This table gives 15 crystals that contain phosphorus and their volume per atom and density of states near the Fermi level. All values come from r2SCAN calculations run in VASP 6.6.1. Some of these crystals exist only on paper. Calculations of this kind do not show which of them can be made.

```
crystal            volume per atom (Å³)  DOS within 0.2 eV of the Fermi level (states/eV per atom)
Cu3BiAs2P (P-6m2)                24.519                                                       0.72
In4As2PN (R3m)                   24.386                                                       0.07
Zn3GaAs2P (P-6m2)                19.893                                                       0.49
AlGaInP3 (I4mm)                  19.287                                                       0.26
BaFe2AsP (I4mm)                  18.593                                                       0.55
TaNb3P4 (R-3m)                   16.192                                                       0.72
TaNbP2 (P4/mmm)                  16.134                                                       0.68
Ta2ReMoP4 (P3m1)                 14.991                                                       0.40
TaNb2P2C (Cm)                    14.717                                                       0.60
TaP2 (P6/mmm)                    14.619                                                       0.59
WP (Pnma)                        14.556                                                       0.37
GaBP2 (P-3m1)                    14.476                                                       0.28
Ga4PN3 (P3m1)                    13.372                                                       0.05
Al4PN3 (Amm2)                    12.609                                                       0.02
CrP (Pnma)                       11.981                                                       0.74
```

The volume per atom of Cu3BiAs2P is 24.519 Å³. This is the largest value in the table. The volume per atom of CrP is the smallest, at 11.981 Å³. In this table, the volume per atom and the density of states near the Fermi level show no clear relation. TaNb2P2C and GaBP2 show how the density of states near the Fermi level can differ at a similar volume per atom. The volume per atom is 14.717 Å³ and 14.476 Å³. The density of states near the Fermi level is 0.60 states/eV per atom and 0.28 states/eV per atom.